For 7 point defects in crystals that contain silicon, the table gives the change in volume per atom, distance to the site's neighbours and maximum gap near the Fermi level as calculated with PBEsol using GPAW 26.7.0.

| crystal | crystal structure | defect | change in volume (%) | mean distance to neighbours (Å) | max. gap near the Fermi level (eV) |
|---|---|---|---|---|---|
| Si5Ge | Cm | 25% Sb | 1.5 | 2.58 | 0.2 |
| Si | diamond | Sb-doped, cell of 32 atoms | 1.4 | 2.57 | 0.4 |
| SiSn | zinc blende | Ga-doped, cell of 32 atoms | -1.3 | 2.45 | 0.5 |
| SiGe | zinc blende | 3.7% Ga | 0.3 | 2.43 | 0.4 |
| SiC | P6_3mc | 4.17% Al | 0.7 | 1.99 | 1.3 |
| Si3Ge3N8 | P-6 | 4.17% O | 1.1 | 1.92 | 2.7 |
| SiO2 | P4_32_12 | 12.5% B | -6.0 | 1.46 | 5.4 |

Crystals with a larger distance to the site's neighbours tend to have a smaller maximum gap near the Fermi level, though not in every case. Ga-doped SiSn runs against this: its distance to the site's neighbours is larger than that of SiGe with 3.7% Ga (2.45 Å against 2.43 Å), yet its maximum gap near the Fermi level is larger (0.5 eV against 0.4 eV).